Listed are 11 single layers with their mean nearest-neighbour distance and electron affinity, as calculated with PBE in VASP.

```json
[
  {"crystal": "YBiI6", "mean nearest-neighbour distance (Å)": 3.0560, "electron affinity (eV)": 3.602},
  {"crystal": "Y2Te3", "mean nearest-neighbour distance (Å)": 3.0351, "electron affinity (eV)": 4.590},
  {"crystal": "Sc2Te3", "mean nearest-neighbour distance (Å)": 2.8906, "electron affinity (eV)": 4.721},
  {"crystal": "Hf3TeS5", "mean nearest-neighbour distance (Å)": 2.5868, "electron affinity (eV)": 4.924},
  {"crystal": "PtTeS", "mean nearest-neighbour distance (Å)": 2.5401, "electron affinity (eV)": 4.330},
  {"crystal": "Al2Ge2S5", "mean nearest-neighbour distance (Å)": 2.5238, "electron affinity (eV)": 5.267},
  {"crystal": "Zr2PtSe2S4", "mean nearest-neighbour distance (Å)": 2.4857, "electron affinity (eV)": 4.942},
  {"crystal": "W3MoS8", "mean nearest-neighbour distance (Å)": 2.4168, "electron affinity (eV)": 3.999},
  {"crystal": "V3ReS8", "mean nearest-neighbour distance (Å)": 2.3512, "electron affinity (eV)": 5.781},
  {"crystal": "As2SeS2", "mean nearest-neighbour distance (Å)": 2.3153, "electron affinity (eV)": 3.714},
  {"crystal": "Sc4Se3O3", "mean nearest-neighbour distance (Å)": 2.2488, "electron affinity (eV)": 4.663}
]
```

Among these crystals the mean nearest-neighbour distance is largest for YBiI6 (3.0560 Å) and smallest for Sc4Se3O3 (2.2488 Å). Electron affinity and mean nearest-neighbour distance are not clearly related in these crystals. The electron affinity of Sc2Te3 (4.721 eV) is close to that of Sc4Se3O3 (4.663 eV), while the mean nearest-neighbour distance is 2.8906 Å and 2.2488 Å respectively.